**Crystals that contain carbon: Fermi velocity, elastic constant C13 and elastic constant C12**

We calculated the Fermi velocity, elastic constant C13 and elastic constant C12 of 14 crystals that contain carbon with r2SCAN, using the unnamed plane-wave code. The results are collected in the table.

| crystal | structure | mean Fermi velocity (×10⁵ m/s) | C13 (GPa) | C12 (GPa) |
|---|---|---|---|---|
| TaWC2 | P4/mmm | 8.690 | 168.31 | 274.5 |
| TiTaCN | P4/mmm | 8.215 | 136.77 | 232.9 |
| HfNbCN | P4/mmm | 8.002 | 129.79 | 214.2 |
| TiNbCN | P4/mmm | 7.749 | 131.57 | 214.7 |
| HfTiCO | P4/mmm | 6.362 | 87.13 | 220.3 |
| Nb2SiC | P4/mmm | 6.080 | 81.26 | 173.4 |
| ZrNbC2 | P-3m1 | 5.578 | 149.58 | 129.2 |
| Zr2BC | P-3m1 | 5.310 | 148.05 | 119.7 |
| VMoC | P3m1 | 4.852 | 148.24 | 120.4 |
| ZrVC2 | P-6m2 | 4.151 | 88.37 | 215.4 |
| TaNbC | P3m1 | 4.095 | 134.05 | 160.9 |
| Gd2C | R-3m | 3.428 | 19.05 | 37.0 |
| HfWC | P3m1 | 2.391 | 136.94 | 163.9 |
| TiWC | P3m1 | 2.333 | 131.06 | 173.7 |

The Fermi velocity did not follow the elastic constant C13 in any clear way here.